### Crystals of space group I-4m2: effective hole mass and minimum direct gap

In this section we turn to 10 crystals of space group I-4m2, whose effective hole mass and minimum direct gap were calculated with LDA using SIESTA and are set out in the table below. All structures had first been relaxed with PBE, and the present calculations were carried out on these relaxed structures. A calculation of this kind cannot decide whether a crystal can be made, and some of the crystals here exist only on paper.

| crystal | hole mass (mₑ) | minimum direct gap (eV) |
|---|---|---|
| HfTiSi2O8 | 2.102 | 2.557 |
| ZrHfSi2O8 | 2.232 | 4.811 |
| ZrTiSi2O8 | 2.122 | 2.483 |
| Si4GeC5 | 0.486 | 1.514 |
| ZrHfGe2O8 | 2.286 | 3.728 |
| Sc2GeTe2S2 | 0.266 | 0.521 |
| Zn4CdS5 | 0.342 | 1.676 |
| HfSi2SnO8 | 2.191 | 2.276 |
| HfSi2GeO8 | 1.917 | 1.046 |
| Si4SnC5 | 0.525 | 1.165 |

Of the crystals listed, ZrHfGe2O8 has the largest effective hole mass, 2.286 mₑ, and Sc2GeTe2S2 the smallest, at 0.266 mₑ. A tendency can be seen between the two properties, in that a larger minimum direct gap usually comes with a larger effective hole mass. Compare Zn4CdS5 and HfSi2GeO8. Although the minimum direct gap of Zn4CdS5 is larger (1.676 eV against 1.046 eV), its effective hole mass (0.342 mₑ) is smaller than the 1.917 mₑ of HfSi2GeO8. Grouping the crystals shows a mean effective hole mass of 2.142 mₑ for the 6 that contain oxygen, set against 0.405 mₑ for all the others.